## Table of minimum direct gap and electron affinity for films that contain caesium

Below are minimum direct gap and electron affinity for 11 films that contain caesium. Every value comes from PBE calculations done in VASP 6.6.1.

| crystal | crystal structure | film | minimum direct gap (eV) | electron affinity (eV) |
|---|---|---|---|---|
| CsAuBr3(100) | I4/mmm | 4.0 Å | 0.412 | 5.1 |
| CsRbPtCl6(110) | F-43m | 3.7 Å | 2.285 | 4.3 |
| CsGeBr3(11-20) | R3m | 12.0 Å | 2.241 | 3.5 |
| Cs2GaAgCl6(11-20) | P-3m1 | 14.8 Å | 2.291 | 3.3 |
| CsAgCl2(001) | Cmcm | 5.8 Å | 2.849 | 2.6 |
| CsGaS2(001) | C2/c | 11.1 Å | 2.643 | 2.6 |
| Cs2O(11-20) | R-3m | 6.4 Å | 0.629 | 1.6 |
| CsCl(110) | rock salt | 12.5 Å | 4.114 | 1.3 |
| CsNaF2(11-20) | R-3m | 5.7 Å | 4.010 | 1.1 |
| Cs4RbF5(010) | C2/m | 6.4 Å | 3.847 | 1.1 |
| CsH(110) | CsCl type | 10.9 Å | 2.658 | 0.8 |

Sorting by minimum direct gap roughly reverses the order by electron affinity, with a larger minimum direct gap usually meaning a smaller electron affinity. Not every pair follows the tendency. The minimum direct gap of Cs2GaAgCl6(11-20) is larger than that of Cs2O(11-20) (2.291 eV versus 0.629 eV), while its electron affinity of 3.3 eV is larger than the 1.6 eV of Cs2O(11-20). One more exception: CsCl(110) has a larger minimum direct gap than CsH(110) (4.114 eV against 2.658 eV), and yet its electron affinity of 1.3 eV is larger than CsH(110)'s 0.8 eV.